For 12 point defects in crystals that contain phosphorus, change in volume per atom and distance to the site's neighbours were calculated with UPET 0.3.1 at the PET-MAD-S 1.6 level, and the results are collected below.

| crystal | crystal structure | defect | change in volume (%) | mean distance to neighbours (Å) |
|---|---|---|---|---|
| ScP | rock salt | 25% Zr | -0.6 | 2.6570 |
| GaTlAsP | R3m | 25% Pb | 5.4 | 2.6991 |
| Al8AsP7 | Cm | 6.25% Sn | 0.8 | 2.5916 |
| HfRuP | P-62m | As-doped, cell of 27 atoms | 0.8 | 2.6717 |
| BaPtP | P2_13 | 25% Te | 6.6 | 2.7323 |
| GaBAsP | R3m | Si-doped, −1.2% biaxial strain in the (0001) plane, cell of 28 atoms | -0.4 | 2.2559 |
| AlInSbP | P3m1 | Sn-doped, cell of 36 atoms | 0.4 | 2.6923 |
| Sn3P2N2 | P2_1/m | C-doped, cell of 28 atoms | -4.2 | 2.4057 |
| Ga4Sb3P | P-43m | 16.7% Sn | -0.1 | 2.5854 |
| TiWPC | P-6m2 | S-doped, cell of 32 atoms | 0.1 | 2.5073 |
| ZrRuP | Pnma | 25% As | 1.7 | 2.6669 |
| GaAlP2 | Cm | Ge-doped, cell of 32 atoms | -0.1 | 2.3552 |

With some exceptions, the crystals whose distance to the site's neighbours is larger also show a larger change in volume per atom. Against this trend, ScP with 25% Zr has a larger distance to the site's neighbours than S-doped TiWPC (2.6570 Å and 2.5073 Å), but its change in volume per atom of -0.6 % is smaller than the 0.1 % of S-doped TiWPC. One more exception appears for Sn-doped AlInSbP and ZrRuP with 25% As. Even though Sn-doped AlInSbP has the larger distance to the site's neighbours, 2.6923 Å versus 2.6669 Å for ZrRuP with 25% As, the change in volume per atom of Sn-doped AlInSbP is smaller, with 0.4 % versus 1.7 %. Ranked by distance to the site's neighbours, BaPtP with 25% Te stands at the top with 2.7323 Å and Si-doped GaBAsP at the bottom with 2.2559 Å.